For 9 crystals of three elements, the Young's modulus and mean nearest-neighbour distance were computed at the HSE06 level with VASP. The values are given in the table.

| crystal | structure | Young's modulus (GPa) | mean nearest-neighbour distance (Å) |
|---|---|---|---|
| CsZnP | P-6m2 | 60 | 2.8433 |
| Cs2PtCl6 | Fm-3m | 14 | 2.6333 |
| Mg4Te3S | Cm | 39 | 2.6269 |
| GaCuSe2 | I-42d | 80 | 2.4305 |
| ScCuSe2 | R-3m | 32 | 2.3760 |
| ZrSiSe4 | I4_1/amd | 91 | 2.3475 |
| YBiO3 | P3m1 | 114 | 2.2899 |
| KTaO3 | cubic perovskite | 340 | 2.1592 |
| B2PN | P-4m2 | 526 | 1.7271 |

The data showed a general tendency for the Young's modulus to be lower where the mean nearest-neighbour distance was larger. The tendency did not hold for CsZnP compared with ScCuSe2: with a larger mean nearest-neighbour distance (2.8433 Å against 2.3760 Å), CsZnP had a higher Young's modulus, 60 GPa against 32 GPa. Among these crystals, the mean nearest-neighbour distance was largest for CsZnP, with 2.8433 Å, and smallest for B2PN, with 1.7271 Å.